Table of volume per atom, density and formation energy for crystals that contain silicon

Calculations with LDA in Quantum ESPRESSO 7.5 gave the volume per atom, density and formation energy of 13 crystals that contain silicon. The table shows the results.

```
crystal      structure  volume per atom (Å³)  density (g/cm³)  formation energy (eV/atom)
TaVSi2            Pmmm                13.710            8.722                       -0.30
ZrCo6Si4Ge2       P3m1                11.751            7.635                       -0.61
WMoSi2C4          P3m1                11.176            7.132                        0.19
SiPbO3              Cm                13.831            6.802                       -2.13
NiRuSi4         P4/mmm                13.613            5.532                       -0.43
TiNb2SiC4         P3m1                12.443            5.168                        0.03
NbSiC2              Pm                11.847            5.081                        0.10
GaSi             I-4m2                16.119            5.038                        0.22
VMoSi2C4          P3m1                10.810            4.822                        0.08
MoSi2C3           P3m1                10.879            4.787                        0.11
Si3GeC4           P3m1                10.488            4.056                       -0.12
SiC                R3m                10.131            3.286                       -0.28
Si3N4             P31c                10.330            3.221                       -1.48
```

- There is a trend between the density and the volume per atom. Crystals with a higher density mostly show a larger volume per atom.
- An exception is ZrCo6Si4Ge2. Its density of 7.635 g/cm³ is higher than the 5.038 g/cm³ of GaSi. Its volume per atom of 11.751 Å³ is smaller than the 16.119 Å³ of GaSi.
- To get the density, divide the mean atomic mass by the volume per atom. If the mass is in u and the volume in Å³, multiply by 1.6605 to obtain g/cm³.
- Compare NbSiC2 and GaSi. Their density is almost equal, at 5.081 g/cm³ and 5.038 g/cm³. Their volume per atom differs, at 11.847 Å³ and 16.119 Å³.
- The volume per atom is largest for GaSi, at 16.119 Å³. It is smallest for SiC, at 10.131 Å³.

Some of these crystals exist only on paper. Calculations of this kind do not show which of them can be made.